This table gives the minimum direct gaps of 8 crystals of space group P3m1. The values are results of calculations with G0W0@PBE in ABINIT. The geometries were not relaxed with the same method. They had been relaxed with PBEsol in advance. The mean atomic mass depends only on the formula. It is therefore not an outcome of the calculations.

| crystal | minimum direct gap (eV) | mean atomic mass (u) |
|---|---|---|
| Pb2SbI | 0.7 | 165.8 |
| GaInAsP | 0.8 | 72.6 |
| Mg2HgTe2Se | 0.9 | 97.2 |
| CaMg2BiP | 1.2 | 65.7 |
| ZnSiN2 | 1.7 | 30.4 |
| HfSiC2 | 1.8 | 57.6 |
| Mg3Te2Se | 3.1 | 67.8 |
| YInO3 | 3.2 | 50.3 |

An inverse trend is visible. Crystals with a larger minimum direct gap mostly show a lower mean atomic mass. Not every pair follows this. Mg3Te2Se has a minimum direct gap of 3.1 eV, and ZnSiN2 one of 1.7 eV. The mean atomic mass of Mg3Te2Se is higher, however, at 67.8 u compared with 30.4 u. At the top of the range lies YInO3, with a minimum direct gap of 3.2 eV. At the bottom lies Pb2SbI, with 0.7 eV.

The results say nothing about whether every crystal here can be made. Several may exist only on paper.